Calculated density of states near the Fermi level and work function of films that contain nitrogen

This entry covers 7 films that contain nitrogen. Their density of states near the Fermi level and work function were calculated with PBE+rVV10L, using VASP. All calculations start from structures that had been relaxed with PBE.

| crystal | crystal structure | film | DOS within 0.2 eV of the Fermi level (states/eV per atom) | work function (eV) |
|---|---|---|---|---|
| ZrHf2CN2(001) | I4/mmm | 13.9 Å | 0.261 | 2.632 |
| Sc4In2SbN5(10-10) | – | 11 Å, Sb at the surface | 0.296 | 3.874 |
| MoN(11-20) | WC type | 7.2 Å | 0.683 | 4.406 |
| TiN(001) | rock salt | 17.0 Å | 0.433 | 3.058 |
| RuWN(100) | P4/nmm | 4.2 Å | 0.708 | 4.726 |
| WN(11-20) | WC type | 14.3 Å | 0.524 | 4.595 |
| HfN(001) | rock salt | 4.5 Å | 0.479 | 3.036 |

The density of states near the Fermi level and the work function tend to rise together. Some crystals do not follow this. HfN(001) and Sc4In2SbN5(10-10) do not fit the tendency. The density of states near the Fermi level is 0.479 states/eV per atom for HfN(001) and 0.296 states/eV per atom for Sc4In2SbN5(10-10). The work function is 3.036 eV for HfN(001) and 3.874 eV for Sc4In2SbN5(10-10), so the work function of HfN(001) is smaller. The highest density of states near the Fermi level here is 0.708 states/eV per atom, for RuWN(100). The lowest is 0.261 states/eV per atom, for ZrHf2CN2(001).